### Table of Fermi velocity and minimum optical phonon frequency for crystals of space group Pmm2

Listed are 9 crystals of space group Pmm2 with their Fermi velocity and minimum optical phonon frequency, each calculated with PBEsol in SIESTA.

| crystal | mean Fermi velocity (×10⁵ m/s) | min. optical phonon at Γ (cm⁻¹) |
|---|---|---|
| Ag3Sb | 9.2 | 64 |
| AuAsPI | 7.2 | 25 |
| CuAsPI | 7.1 | -27 |
| HgSnTeSe | 7.0 | 29 |
| WMoN2 | 5.4 | 112 |
| HfMoSi2 | 5.6 | 146 |
| ZrMoSi2 | 5.4 | 167 |
| GaInAsN | 5.3 | 71 |
| InBSbAs | 6.1 | 38 |

The minimum optical phonon frequency of ZrMoSi2, 167 cm⁻¹, is the highest in the table, and that of CuAsPI, -27 cm⁻¹, is the lowest. As a tendency, crystals whose Fermi velocity is higher have a lower minimum optical phonon frequency. An exception is Ag3Sb: its Fermi velocity is higher than that of CuAsPI (9.2 ×10⁵ m/s against 7.1 ×10⁵ m/s), yet its minimum optical phonon frequency is higher (64 cm⁻¹ against -27 cm⁻¹). A further exception is HfMoSi2. Its Fermi velocity of 5.6 ×10⁵ m/s is higher than that of GaInAsN (5.3 ×10⁵ m/s), yet its minimum optical phonon frequency of 146 cm⁻¹ is higher than the 71 cm⁻¹ of GaInAsN. The 3 crystals that contain molybdenum have a mean minimum optical phonon frequency of 142 cm⁻¹, the others one of 33 cm⁻¹. Although the Fermi velocity of ZrMoSi2 (5.4 ×10⁵ m/s) is close to that of GaInAsN (5.3 ×10⁵ m/s), their minimum optical phonon frequency differs clearly: 167 cm⁻¹ against 71 cm⁻¹.

A negative entry in the table of phonon frequencies stands for an imaginary frequency and indicates that the structure is unstable in this form.